Films that contain nitrogen: mean nearest-neighbour distance and surface energy

The table below lists the mean nearest-neighbour distance and surface energy of 10 films that contain nitrogen, all calculated with PBEsol in Quantum ESPRESSO.

```
crystal,crystal structure,film,mean nearest-neighbour distance (Å),surface energy (J/m²)
TaNbN2(100),Imm2,10.1 Å,2.121,3.606
YN(110),rock salt,5.1 Å,2.350,2.692
Sc3InN4(11-20),R-3m,8.0 Å,2.137,2.582
Sc2InN3(100),P2_1/m,16.6 Å,2.174,2.504
ScInN2(10-10),R-3m,3.7 Å,2.125,1.774
Zr3Hf2C2N3(010),Immm,9.1 Å,2.197,1.685
ScGaN2(11-20),P3m1,5.0 Å,1.929,1.576
GaInN2(11-20),R3m,8.4 Å,1.957,1.446
SrLi4N2(110),I4_1/amd,5.3 Å,1.969,1.175
YSc2InN4(100),I-4m2,9.2 Å,2.207,1.043
```

The highest surface energy here belongs to TaNbN2(100), at 3.606 J/m². The lowest surface energy belongs to YSc2InN4(100), at 1.043 J/m². There's no clear trend linking the mean nearest-neighbour distance to the surface energy among these crystals.